The table below lists the outward shift of the neighbours and maximum shift of a host atom of 16 point defects in crystals that contain arsenic. I calculated all values with GFN1-xTB in tblite 0.8.0.

| crystal | crystal structure | defect | mean outward shift of neighbours (Å) | max. shift of a host atom (Å) |
|---|---|---|---|---|
| Ga3AlAs4 | Pmm2 | Al-on-Ga antisite (site 2 of 2), cell of 32 atoms | -0.07 | 0.071 |
| Ga2AsP | R3m | P-on-As antisite, cell of 28 atoms | -0.04 | 0.042 |
| Ga6SbAs5 | Cm | Ga vacancy (site 6 of 6), cell of 23 atoms | -0.18 | 0.429 |
| Ga4SbAs3 | P-43m | Ga vacancy, cell of 31 atoms | -0.33 | 0.828 |
| GaAlAs2 | R3m | Al-on-Ga antisite, cell of 28 atoms | -0.07 | 0.070 |
| Al5GaAs3P3 | P3m1 | Ga-on-Al antisite (site 3 of 5), cell of 48 atoms | 0.06 | 0.062 |
| Al2AsP | Cm | Al vacancy (site 2 of 6), cell of 47 atoms | -0.16 | 0.201 |
| GaAs | wurtzite | Ga-on-As antisite, cell of 36 atoms | 0.01 | 0.269 |
| AlGa4As5 | R3m | As vacancy (site 4 of 5), cell of 29 atoms | -0.25 | 0.698 |
| Al5SbAs3P | Cm | Al vacancy (next to 1 As, 1 P and 2 Sb), cell of 29 atoms | -0.35 | 0.690 |
| AlGa2AsP2 | P3m1 | As-on-Ga antisite (next to 3 As and 1 P), cell of 24 atoms | 0.15 | 0.328 |
| In4AsP3 | P-43m | P vacancy, cell of 31 atoms | -0.45 | 0.516 |
| Al5GaAs3P2N | Cm | P-on-As antisite (site 2 of 3), cell of 36 atoms | -0.05 | 0.062 |
| AlGa2As3 | P3m1 | Al-on-Ga antisite (site 2 of 2), cell of 24 atoms | -0.06 | 0.081 |
| Al4As3P | Pmm2 | As-on-P antisite, cell of 32 atoms | 0.06 | 0.056 |
| In2AsP | Pm | As vacancy (site 1 of 3), cell of 23 atoms | -0.44 | 0.848 |

Crystals with a larger outward shift of the neighbours mostly have a smaller maximum shift of a host atom. There are exceptions, such as the As-on-Ga antisite in AlGa2AsP2 and the Al-on-Ga antisite in GaAlAs2: the As-on-Ga antisite in AlGa2AsP2 has the larger outward shift of the neighbours (0.15 Å against -0.07 Å), yet its maximum shift of a host atom is larger (0.328 Å against 0.070 Å). No crystal in the table has a maximum shift of a host atom above that of the As vacancy in In2AsP (0.848 Å) or below that of the P-on-As antisite in Ga2AsP (0.042 Å). If I take only the 3 crystals that contain antimony, the mean maximum shift of a host atom is 0.649 Å. Without them it is 0.254 Å.